What follows are calculated minimum direct gap and mean nearest-neighbour distance for 13 crystals that contain germanium. I did the calculations in SIESTA at the WC level.

| crystal | structure | minimum direct gap (eV) | mean nearest-neighbour distance (Å) |
|---|---|---|---|
| SiGe | wurtzite | 0.42 | 2.4087 |
| Si7Ge | P3m1 | 0.77 | 2.3689 |
| Si9Ge | I-4 | 1.16 | 2.3672 |
| ZnCu2GeSe2S2 | Pmn2_1 | 0.26 | 2.3084 |
| Mg2ZnGeO4 | R3m | 2.14 | 2.1572 |
| K2BaGeO4 | I-4 | 3.02 | 2.1156 |
| NaLaGe2O6 | I-42m | 1.07 | 2.0276 |
| Ge3Se2O4 | C2 | 1.02 | 1.9178 |
| Mg2SiGeO6 | C2/m | 3.23 | 1.8886 |
| Hf2SiGeO8 | I-4 | 4.43 | 1.7980 |
| Ge2SiN4 | I-42d | 2.48 | 1.7827 |
| TiGe2O6 | C2 | 4.00 | 1.7754 |
| SiGeO4 | I4_1/amd | 1.61 | 1.6851 |

Where the minimum direct gap is larger, the mean nearest-neighbour distance is mostly smaller. An exception I noticed is Mg2SiGeO6: its minimum direct gap of 3.23 eV is above the 1.61 eV of SiGeO4, but its mean nearest-neighbour distance, 1.8886 Å, is larger than the 1.6851 Å I get for SiGeO4. SiGe comes out on top in mean nearest-neighbour distance at 2.4087 Å, while SiGeO4 sits at the bottom with 1.6851 Å. Whether all these crystals can be made is not something these calculations reveal, and some of them exist only on paper.